**Lattice thermal conductivity at 300 K and mean nearest-neighbour distance across a set of crystals of space group Imm2**

Using the unnamed code at the r2SCAN level, we computed the lattice thermal conductivity at 300 K and mean nearest-neighbour distance of 12 crystals of space group Imm2. The table collects these results.

```
crystal    lattice thermal conductivity at 300 K (W/(m K))  mean nearest-neighbour distance (Å)
Ga2In3N5                                             59.05                               2.0154
Ga2InSb3                                             15.90                               2.6818
MgCd2SeS2                                             7.98                               2.4993
Ga2Se3                                                7.65                               2.3814
Al2Ga3N5                                             96.10                               1.9094
Ga5Sb3As2                                            20.55                               2.5285
Al5Sb3As2                                            38.70                               2.5325
Cd2HgTe3                                              1.53                               2.8399
MgCd2Te3                                              5.16                               2.8112
Ga3Sb2P                                              22.08                               2.4644
SiGe5                                                46.84                               2.4196
Al2Ga3P5                                             42.43                               2.3632
```

Compare the lattice thermal conductivity at 300 K with the mean nearest-neighbour distance: where the first is higher, the second is usually smaller. Al5Sb3As2 and Ga2Se3 go against this. The lattice thermal conductivity at 300 K is higher for Al5Sb3As2 (38.70 W/(m K)) than for Ga2Se3 (7.65 W/(m K)), whereas the mean nearest-neighbour distance of Al5Sb3As2, 2.5325 Å, is larger than that of Ga2Se3, 2.3814 Å. The lattice thermal conductivity at 300 K is highest for Al2Ga3N5, at 96.10 W/(m K), and lowest for Cd2HgTe3, at 1.53 W/(m K).